# Worked example on point defects in crystals that contain carbon: change in volume per atom, density of states near the Fermi level and distance to the site's neighbours

The table below listed the change in volume per atom, density of states near the Fermi level and distance to the site's neighbours of 15 point defects in crystals that contain carbon, all calculated with r2SCAN+D3(BJ)-ATM in the unnamed code.

```
crystal,crystal structure,defect,change in volume (%),DOS within 0.4 eV of the Fermi level (states/eV per atom),mean distance to neighbours (Å)
NbC,rock salt,"S-doped, cell of 54 atoms",1.7,0.358,2.45
HfTaC2,R-3m,"F-doped, cell of 28 atoms",1.2,0.246,2.45
Si3Ge2C,Cm,"Al-doped, cell of 36 atoms",0.2,0.063,2.01
Zr3CN,R3c,"O-doped, cell of 30 atoms",-0.6,0.541,2.31
NbSiC2,P3m1,"Mo-doped, cell of 32 atoms",-0.9,0.289,2.01
TaSiC2,P3m1,"P-doped, cell of 48 atoms",2.1,0.140,2.18
Ti5C2N3,C2/m,"O-doped, cell of 30 atoms",-0.2,0.334,2.20
Ti2GaC,P6_3/mmc,"B-doped, cell of 32 atoms",0.9,0.378,2.15
Ga2Mo2C,P6_3/mmc,"Sn-doped, cell of 40 atoms",1.2,0.387,2.92
Zr5Ga2C3,R-3m,"Zn-doped, cell of 30 atoms",0.1,0.334,3.17
TiTaCN,R3m,"Sb-doped, cell of 28 atoms",1.8,0.303,2.22
TaVC2,P4/mmm,"Zr-doped, cell of 32 atoms",1.1,0.470,2.21
ZrTa3C4,Pm-3m,"Si-doped, cell of 32 atoms",3.1,0.306,2.42
Hf4CN2,I-4m2,"Sn-doped, cell of 35 atoms",1.0,0.397,2.45
Nb4P3C,P3m1,5.56% S,0.3,0.447,2.64
```

Of all entries, Si-doped ZrTa3C4 had the largest change in volume per atom (3.1 %) and Mo-doped NbSiC2 the smallest change in volume per atom (-0.9 %). Sorting the crystals by density of states near the Fermi level left their change in volume per atom values in no recognisable order. Averaged over the 5 crystals that contain tantalum, the change in volume per atom was 1.9 %. The remaining crystals averaged 0.4 %.